### Crystals of space group P3m1: elastic constant C13, Poisson's ratio, elastic constant C11 and shear modulus

The table lists the elastic constant C13, Poisson's ratio, elastic constant C11 and shear modulus of 17 crystals of space group P3m1, calculated with PET-OMat-S in UPET.

```
crystal      C13 (GPa)  Poisson's ratio  C11 (GPa)  shear modulus (GPa)
Pb4TeSeS2           19             0.40         44                    7
GeSn2Te2Se          20             0.26         62                   16
Mg3Zn2CdTe6         23             0.33         56                   14
Al2CS               28             0.23        219                   58
In4Au3Sn2           32             0.34         65                   16
AlGa2AsP2           33             0.24        139                   45
LaZnAuSb2           34             0.29         96                   24
Al2BAs2P            45             0.25        148                   51
Al3CuPt             65             0.28        202                   64
Co3NiCu8Ag4         82             0.34        208                   46
Co4NiRh             83             0.26        352                  103
MgCdCu2O4           88             0.39        141                   25
Al3GaB2N6           99             0.30        334                  102
Ni2CuIr3           153             0.32        432                  102
TiCrMoN3           212             0.34        386                   90
HfCrWN3            212             0.33        390                   95
Zr3CrMo4N8         215             0.27        383                  142
```

Ni2CuIr3 tops the table in elastic constant C11 with 432 GPa. Pb4TeSeS2 sits at the bottom with 44 GPa. Crystals with a higher elastic constant C11 mostly have a higher shear modulus as well. The trend fails for HfCrWN3 against Co4NiRh: HfCrWN3 leads in elastic constant C11 (390 GPa against 352 GPa), but its shear modulus is lower (95 GPa against 103 GPa). The pair of Ni2CuIr3 and Zr3CrMo4N8 likewise runs against the trend. Although Ni2CuIr3 has a higher elastic constant C11 (432 GPa, against 383 GPa), its shear modulus is lower, at 102 GPa compared with 142 GPa for Zr3CrMo4N8. Splitting the table, the 3 crystals that contain chromium give a mean elastic constant C11 of 386 GPa, the remaining ones 178 GPa.